Lattice parameter a and elastic constant C44 for a set of crystals with the rock-salt structure

This table holds the lattice parameter a and elastic constant C44 that I calculated for 12 crystals with the rock-salt structure. The calculations were done with rev-vdW-DF2 in CP2K 2026.2.

| crystal | a (Å) | C44 (GPa) |
|---|---|---|
| SrTe | 6.6885 | 15.1 |
| CsF | 6.0465 | 8.1 |
| RbH | 5.9761 | 8.1 |
| RbF | 5.6682 | 10.2 |
| KH | 5.6299 | 10.7 |
| KF | 5.3414 | 13.4 |
| SrO | 5.1954 | 55.9 |
| CdO | 4.7612 | 45.0 |
| InN | 4.7187 | 115.6 |
| ZrC | 4.6893 | 155.3 |
| NaF | 4.6550 | 25.7 |
| AlN | 4.0660 | 316.4 |

On the whole, a higher elastic constant C44 goes with a smaller lattice parameter a in this table. An exception is SrTe: its elastic constant C44 (15.1 GPa) is higher than that of RbF (10.2 GPa), yet its lattice parameter a (6.6885 Å) is larger than that of RbF (5.6682 Å). Likewise, SrO does not follow the tendency when compared with NaF. With 55.9 GPa it has the higher elastic constant C44 (against 25.7 GPa for NaF), while its lattice parameter a is larger than that of NaF, at 5.1954 Å versus 4.6550 Å. The largest value of lattice parameter a in this set, 6.6885 Å, is that of SrTe. The smallest, 4.0660 Å, is that of AlN.